# A table of density, lattice parameter b and lattice parameter a for crystals of space group Pnma that contain silicon

For 8 crystals of space group Pnma that contain silicon, density, lattice parameter b and lattice parameter a were computed with SIESTA at the LDA level and are collected below. No calculation enters the mean atomic mass, which is fixed by the formula.

```
crystal,mean atomic mass (u),density (g/cm³),b (Å),a (Å)
TiPtSi,90.3,10.49,3.75,6.266
TiPdSi,60.8,7.14,3.72,6.235
TiCoSi,45.0,6.04,3.65,6.011
PtSi,111.6,12.57,3.58,5.572
IrSi,110.2,13.21,3.20,5.525
PdSi,67.3,7.82,3.43,5.514
CoSi,43.5,6.53,2.85,5.271
NiSi,43.4,6.27,3.35,5.043
```

A larger lattice parameter a mostly goes with a larger lattice parameter b, though not in every case. An exception is IrSi, whose lattice parameter a of 5.525 Å exceeds that of PdSi (5.514 Å), yet whose lattice parameter b (3.20 Å) is smaller than that of PdSi (3.43 Å). The 3 crystals that contain titanium have a mean lattice parameter a of 6.171 Å, the others 5.385 Å.